**Crystals with the Heusler structure compared by quasiparticle mass enhancement, Sommerfeld coefficient and maximum instantaneous d-shell moment**

The table below lists the quasiparticle mass enhancement, Sommerfeld coefficient and maximum instantaneous d-shell moment of 8 crystals with the Heusler structure, calculated with PBEsol+DMFT in w2dynamics 1.1.5 on the bands of Quantum ESPRESSO 7.5. All structures were first relaxed with r2SCAN, and the properties were then calculated on those geometries. DMFT describes the paramagnet at 600 K. Unlike the other columns, the mean atomic mass comes from the formula alone and not from the calculations.

| crystal | mass enhancement | mean atomic mass (u) | Sommerfeld coefficient γ (mJ/(K²·mol of atoms)) | max. instantaneous moment of a d shell (μB) |
|---|---|---|---|---|
| TaAlCo2 | 1.90 | 81.4 | 5.040 | 1.46 |
| AlGaCo2 | 1.43 | 53.6 | 1.338 | 1.34 |
| LiCo2Si | 1.38 | 38.2 | 1.196 | 1.33 |
| HfAlNi2 | 1.23 | 80.7 | 1.944 | 1.01 |
| AlGaNi2 | 1.17 | 53.5 | 1.036 | 0.94 |
| Al2NiPt | 1.13 | 76.9 | 0.958 | 0.93 |
| Ta2RuW | 1.03 | 161.7 | 0.720 | 1.51 |
| TaW2Mo | 1.02 | 161.1 | 1.100 | 1.73 |

As a rule, though with exceptions, a crystal whose mean atomic mass is higher also has a larger maximum instantaneous d-shell moment. Compare Al2NiPt with LiCo2Si. The former has the higher mean atomic mass, 76.9 u against 38.2 u, but its maximum instantaneous d-shell moment is smaller, 0.93 μB against 1.33 μB.